## Density, effective electron mass and volume per atom of crystals of two elements

Let's look at 8 crystals of two elements. We use the unnamed code with PBEsol to calculate their density, effective electron mass and volume per atom, and the table sums them up.

```
crystal,density (g/cm³),electron mass (mₑ),volume per atom (Å³)
Mg3P2 (Ia-3),2.08,0.316,21.5
Si13Ge (R3),2.57,0.260,20.2
SiGe (R3m),3.92,0.270,21.3
AlN (rock salt),4.11,0.391,8.3
TiO2 (Pbcn),4.36,1.943,10.1
RuS2 (Pa-3),6.31,0.336,14.5
RuAs4 (P-1),7.11,0.395,18.7
PbF2 (Pnma),8.58,0.871,15.8
```

The table shows a clear tendency. Crystals whose density is higher mostly have an effective electron mass that is larger too. Not every pair follows it. RuAs4 has a density of 7.11 g/cm³ and TiO2 one of 4.36 g/cm³, but the effective electron mass of RuAs4 is 0.395 mₑ, which is smaller than the 1.943 mₑ of TiO2. If we scan the effective electron mass column, TiO2 comes out on top and Si13Ge ends up at the bottom.